### Gap between filled and empty levels and maximum atomic spin moment for a set of point defects in crystals that contain gallium

Calculations with TASK in GPAW 26.7.0 give the gap between filled and empty levels and maximum atomic spin moment for each of the 7 point defects in crystals that contain gallium in the table. All crystal structures had first been relaxed with PBEsol, and the calculations start from these.

```
crystal,crystal structure,defect,gap between filled and empty levels (eV),max. spin moment of an atom (μB)
Ga3As2P,P3m1,"P-on-Ga antisite (site 3 of 6), cell of 36 atoms",0.4,0.000
YGa3N4,P-43m,"Cd-doped, cell of 32 atoms",0.0,0.082
AlGa2N3,I-4m2,"Ge-doped, cell of 30 atoms",0.3,0.161
GaP,zinc blende,"H interstitial, cell of 33 atoms",0.2,0.169
Ga4As3P,P-43m,"H interstitial, cell of 33 atoms",0.2,0.179
Al5GaN6,P31m,16.7% C,0.0,0.223
ScAl2GaO6,R3,"Sn-doped, cell of 40 atoms",0.9,0.355
```

Sorting the crystals by maximum atomic spin moment leaves the gap between filled and empty levels without any clear order, so the two appear unrelated in this set.